### Calculated distance to the site's neighbours, change in volume per atom and maximum gap near the Fermi level of point defects in crystals that contain nitrogen

The following table contains the calculated distance to the site's neighbours, change in volume per atom and maximum gap near the Fermi level for 9 point defects in crystals that contain nitrogen. All values were obtained with PBEsol in VASP.

```
crystal,crystal structure,defect,mean distance to neighbours (Å),change in volume (%),max. gap near the Fermi level (eV)
Si3N4,I-43d,3.12% O,1.8238,0.338,3.811
ScAl7N8,Cm,14.3% Hg,2.2288,6.405,1.999
GaAl3N4,P-43m,"Pb-doped, cell of 32 atoms",2.2426,4.180,1.898
Sc3Al2GaN6,Cm,16.7% O,2.0082,-2.309,1.821
Mg2SiSnN4,I-4,6.25% S,2.1932,4.376,1.698
Sc2Al2InN5,C2/m,"S-doped, cell of 30 atoms",2.4220,4.072,1.685
ZrCdN2,R-3m,"C-doped, cell of 28 atoms",2.3174,0.482,1.525
Sc3InN4,P2/c,8.33% Ca,2.3309,1.502,1.079
ScN,P6_3/mmc,"Pb-doped, cell of 32 atoms",2.3216,2.076,0.232
```

Crystals with a larger distance to the site's neighbours generally had a smaller maximum gap near the Fermi level, although the trend was not strict. For ScAl7N8 with 14.3% Hg and Sc3Al2GaN6 with 16.7% O, the relation was reversed: ScAl7N8 with 14.3% Hg had the larger distance to the site's neighbours (2.2288 Å, compared with 2.0082 Å), yet its maximum gap near the Fermi level (1.999 eV) was larger than that of Sc3Al2GaN6 with 16.7% O (1.821 eV).

Another exception concerned Pb-doped GaAl3N4 and Mg2SiSnN4 with 6.25% S. The distance to the site's neighbours of Pb-doped GaAl3N4, 2.2426 Å, was larger than the 2.1932 Å of Mg2SiSnN4 with 6.25% S, whereas its maximum gap near the Fermi level, 1.898 eV, was larger than the 1.698 eV found for Mg2SiSnN4 with 6.25% S. A mean maximum gap near the Fermi level of 1.363 eV was found for the 5 crystals that contain scandium, against 2.233 eV for the others. The largest maximum gap near the Fermi level in the set belonged to Si3N4 with 3.12% O, at 3.811 eV, while Pb-doped ScN had the smallest maximum gap near the Fermi level, at 0.232 eV.